## Surface energy, mean nearest-neighbour distance and minimum direct gap of films with (11-20) faces

For each of 12 films with (11-20) faces, the table shows the surface energy, mean nearest-neighbour distance and minimum direct gap. These figures were computed with PBE, using the unnamed plane-wave code.

| crystal | crystal structure | film | surface energy (J/m²) | mean nearest-neighbour distance (Å) | minimum direct gap (eV) |
|---|---|---|---|---|---|
| CsKPtBr3Cl3(11-20) | R3m | 3.7 Å | 0.1 | 2.62 | 2.03 |
| AlInBiAs(11-20) | R3m | 6.7 Å | 0.4 | 2.60 | 0.42 |
| AlInAs2(11-20) | R3m | 4.2 Å | 0.4 | 2.48 | 1.83 |
| Mg3HgSeS3(11-20) | P3m1 | 10.3 Å | 0.4 | 2.45 | 1.84 |
| MgZnSeS(11-20) | P3m1 | 12.1 Å | 0.3 | 2.40 | 2.35 |
| Al5As2P3(11-20) | R3m | 5.9 Å | 0.9 | 2.39 | 0.38 |
| AlInP2(11-20) | R3m | 4.0 Å | 0.6 | 2.37 | 2.15 |
| Y2O3(11-20) | P-3m1 | 11.0 Å | 1.4 | 2.20 | 2.84 |
| Ga2AsN(11-20) | R3m | 5.4 Å | 0.4 | 2.06 | 0.66 |
| BaSb2O6(11-20) | P-31m | 8.1 Å | 1.0 | 2.04 | 2.09 |
| AlN(11-20) | wurtzite | 9.4 Å | 2.2 | 1.85 | 2.96 |
| AlBPN(11-20) | P3m1 | 9.5 Å | 1.2 | 1.72 | 1.61 |

The mean nearest-neighbour distance mostly runs against the surface energy. A higher surface energy usually comes with a smaller mean nearest-neighbour distance. Not every crystal fits. Al5As2P3(11-20) has the higher surface energy (0.9 J/m², against 0.4 J/m² for Ga2AsN(11-20)) but the larger mean nearest-neighbour distance (2.39 Å, against 2.06 Å).